Calculated elastic constant C33 and bulk modulus of crystals that contain cobalt

All entries in the table come from SevenNet-l3i5 calculations in SevenNet and give the elastic constant C33 and bulk modulus of 8 crystals that contain cobalt.

| crystal | structure | C33 (GPa) | bulk modulus (GPa) |
|---|---|---|---|
| Co2NiCu | I4/mmm | 333.1 | 240 |
| Co3Ni3Cu2 | P-4m2 | 253.4 | 204 |
| AlCoCuIr | I-4m2 | 244.3 | 201 |
| Ti3Co3SiGe2 | P-6 | 231.3 | 156 |
| CoSnO3 | R32 | 198.1 | 146 |
| MnCoP | P-62m | 136.0 | 128 |
| NbMnCo3Cu3 | P-4m2 | 135.0 | 124 |
| MnFe3CoNi3 | P-4m2 | 148.5 | 98 |

Of all entries, Co2NiCu has the highest bulk modulus, at 240 GPa, and MnFe3CoNi3 the lowest bulk modulus, at 98 GPa. In most cases, the higher the elastic constant C33, the higher the bulk modulus. Exceptions exist. One is MnFe3CoNi3, whose elastic constant C33 of 148.5 GPa is higher than the 136.0 GPa of MnCoP, while its bulk modulus of 98 GPa is lower than the 128 GPa of MnCoP.